This table holds calculated minimum direct gaps for 7 crystals of space group P3m1. The calculations were done in VASP at the HSE06 level. The mean atomic mass is given by the formula of each crystal and was not computed.

```
crystal     minimum direct gap (eV)  mean atomic mass (u)
GaAl3N4                         4.8                    26
SrGaSiH                         1.8                    47
Zn5HgSe2S4                      1.9                    68
Zn2BeTeSe2                      2.3                    71
Al5InSb6                        1.2                    82
InAlSb2                         1.1                    96
Mg2CdHgTe4                      1.3                   109
```

Crystals with a larger minimum direct gap mostly have a lower mean atomic mass. The tendency does not hold for Zn2BeTeSe2 and SrGaSiH. With 2.3 eV against 1.8 eV, Zn2BeTeSe2 has the larger minimum direct gap, but with 71 u against 47 u, its mean atomic mass is higher. The minimum direct gap ranges from 1.1 eV for InAlSb2 to 4.8 eV for GaAl3N4.

Calculations of this kind do not show whether all of these crystals can be made, and some of them exist only on paper.